Calculated elastic constant C44, elastic constant C11, elastic constant C33 and transverse speed of sound of crystals that contain titanium

I calculated the elastic constant C44, elastic constant C11, elastic constant C33 and transverse speed of sound of 11 crystals that contain titanium with MACE-MPA-0, using MACE, and the values are collected below.

| crystal | C44 (GPa) | C11 (GPa) | C33 (GPa) | transverse speed of sound (km/s) |
|---|---|---|---|---|
| ZrHf2TiC2N2 (P4/mmm) | 170.10 | 540 | 549 | 4.413 |
| TiVB2 (P4/mmm) | 97.39 | 434 | 540 | 5.527 |
| TiFeNi3Pt3 (P-4m2) | 118.81 | 314 | 324 | 2.710 |
| Ti3V2Ge3 (P6_3/mcm) | 58.57 | 282 | 319 | 3.383 |
| Ti3VO6 (R3) | 66.64 | 276 | 279 | 3.567 |
| Ba3TiSn2O9 (P4/mmm) | 88.28 | 251 | 261 | 3.639 |
| TiTaNbNi9 (P4mm) | 81.25 | 280 | 258 | 2.752 |
| Ti7VC4 (R3m) | 47.61 | 253 | 247 | 3.638 |
| HfTiAlCuO6 (R3) | 56.53 | 306 | 244 | 3.173 |
| TiNb2SiC4 (P3m1) | 46.54 | 234 | 179 | 3.029 |
| TiCu2W (P4/mmm) | 98.37 | 255 | 160 | 2.335 |

ZrHf2TiC2N2 has the highest elastic constant C11 in the table (540 GPa), and TiNb2SiC4 has the lowest elastic constant C11 (234 GPa). As a tendency, I see a higher elastic constant C33 in the crystals whose elastic constant C11 is higher. An exception to this tendency: HfTiAlCuO6 has an elastic constant C11 of 306 GPa, above the 276 GPa of Ti3VO6, but its elastic constant C33 (244 GPa) is lower than that of Ti3VO6 (279 GPa).